For each of 17 crystals that contain aluminium, the file records the density and density of states near the Fermi level as calculated with r2SCAN+rVV10 using VASP.

\begin{tabular}{lrrr}
\hline
crystal & structure & density (g/cm³) & DOS within 0.2 eV of the Fermi level (states/eV per atom) \\
\hline
AlRu7 & Fm-3m & 11.265 & 1.11 \\
TaAl & CsCl type & 10.503 & 0.87 \\
ScHfAl & P4/nmm & 6.347 & 0.84 \\
Cr2Al & I4/mmm & 5.935 & 0.77 \\
Y2Al3Fe & R-3m & 4.522 & 0.74 \\
TiAl & P-3m1 & 3.754 & 0.69 \\
TiAl4Ni & Amm2 & 4.143 & 0.50 \\
BaAl2PbO6 & P4/mmm & 7.474 & 0.45 \\
BaMgAl3 & I-4m2 & 3.230 & 0.34 \\
Al3Ag & Cu3Au type & 4.805 & 0.32 \\
HfAl3 & I4/mmm & 6.364 & 0.30 \\
AlBAs2 & P-3m1 & 4.907 & 0.29 \\
AlCu & P4/mmm & 5.829 & 0.27 \\
Al2Cu & P4/mmm & 4.124 & 0.26 \\
AlB3P2N2 & P3m1 & 2.688 & 0.22 \\
AlAgSb2Se5 & P3m1 & 6.043 & 0.16 \\
TaAlRu2 & Heusler & 11.759 & 0.02 \\
\hline
\end{tabular}

- Across the set, density of states near the Fermi level ranges from 0.02 states/eV per atom for TaAlRu2 to 1.11 states/eV per atom for AlRu7.
- The density of a crystal here gives little indication of its density of states near the Fermi level.
- Although their density is almost identical, 5.935 g/cm³ for Cr2Al and 6.043 g/cm³ for AlAgSb2Se5, the two differ markedly in density of states near the Fermi level: 0.77 states/eV per atom against 0.16 states/eV per atom.

Whether each of these crystals can be made is not shown by the calculations, and some of them exist only on paper.